Table of densities of states near the Fermi level, crystals of three elements

We calculated densities of states near the Fermi level for 12 crystals of three elements. The runs used TASK in VASP 6.6.1. Results are in the table. Before these calculations, the structures were relaxed with r2SCAN. The mean atomic mass is not a calculated result. It follows from the formula.

```
crystal   structure  mean atomic mass (u)  DOS within 0.2 eV of the Fermi level (states/eV per atom)
TiCoN2         P3m1                    34                                                       0.43
Co3PdSi4         R3                    49                                                       0.40
YWO4           Cmmm                    56                                                       0.40
Co3NiSi4         R3                    43                                                       0.36
NiPdGe2      P2_1/m                    78                                                       0.31
ScRuGe        P-62m                    73                                                       0.25
TaSiP        P4/nmm                    80                                                       0.20
Cd4Bi2O      I4/mmm                   126                                                       0.20
ScCuGe        P-62m                    60                                                       0.13
Pb4Bi2O      I4/mmm                   180                                                       0.12
CdWN2      P6_3/mmc                    81                                                       0.08
Au3AsS4       I-42m                    99                                                       0.06
```

The trend is negative. Crystals whose mean atomic mass is higher usually show a lower density of states near the Fermi level. An exception: NiPdGe2 has a higher mean atomic mass than ScCuGe (78 u, 60 u), but a higher density of states near the Fermi level (0.31 states/eV per atom, 0.13 states/eV per atom). Compare also Cd4Bi2O with CdWN2. The mean atomic mass is higher for Cd4Bi2O (126 u) than for CdWN2 (81 u). The density of states near the Fermi level does not follow. It is higher for Cd4Bi2O (0.20 states/eV per atom) than for CdWN2 (0.08 states/eV per atom). For crystals that contain cobalt (3 of them), the average density of states near the Fermi level is 0.40 states/eV per atom. For the others it is 0.19 states/eV per atom.